This table holds the Fermi velocity and longitudinal speed of sound of 12 crystals of space group Pmm2, calculated with r2SCAN in the unnamed plane-wave code.

```
crystal  mean Fermi velocity (×10⁵ m/s)  longitudinal speed of sound (km/s)
PtIrW2                            5.832                                5.35
PtIrWMo                           5.621                                5.58
AlCuRh2                           4.798                                5.91
TiAl3                             4.739                                7.75
TaMoN2                            4.540                                7.17
PtRuW2                            4.473                                5.38
CuIrW2                            4.240                                4.99
AgIrW2                            4.112                                4.99
AgIrWMo                           4.100                                5.22
TaNbCN                            3.834                                7.13
AlCuRu2                           2.943                                5.96
TiWC2                             2.834                                6.80
```

Set side by side, the longitudinal speeds of sound and Fermi velocities of these crystals show no clear pattern. Taking only the 3 crystals that contain platinum, I get a mean Fermi velocity of 5.309 ×10⁵ m/s, against 4.016 ×10⁵ m/s for all other entries.